## Longitudinal speed of sound, Young's modulus and formation energy of crystals of two elements

The table lists the longitudinal speed of sound, Young's modulus and formation energy of 9 crystals of two elements, calculated with PET-OMAD-S in UPET 0.3.1.

| crystal | structure | longitudinal speed of sound (km/s) | Young's modulus (GPa) | formation energy (eV/atom) |
|---|---|---|---|---|
| NaGe3 | Cu3Au type | 3.85 | 52.78 | 0.09 |
| CuAg3 | Cu3Au type | 4.11 | 107.61 | 0.07 |
| Pd3Pt | Cu3Au type | 4.44 | 141.90 | -0.03 |
| PdPt | P4/mmm | 4.29 | 155.31 | -0.04 |
| NbMo | P2_1/m | 5.41 | 162.90 | -0.07 |
| AlMo | Cmmm | 6.51 | 206.67 | -0.12 |
| LiGa | Fd-3m | 4.27 | 65.36 | -0.34 |
| ZnSe | rock salt | 4.40 | 95.77 | -0.42 |
| V3Si | Pm-3n | 7.11 | 224.10 | -0.52 |

- In most pairs of crystals, the one with the higher Young's modulus also has the higher longitudinal speed of sound.
- CuAg3 breaks the pattern relative to LiGa. Its Young's modulus is higher (107.61 GPa against 65.36 GPa), and still its longitudinal speed of sound is lower (4.11 km/s against 4.27 km/s).
- NaGe3 shows the lowest longitudinal speed of sound, 3.85 km/s, and V3Si the highest, 7.11 km/s.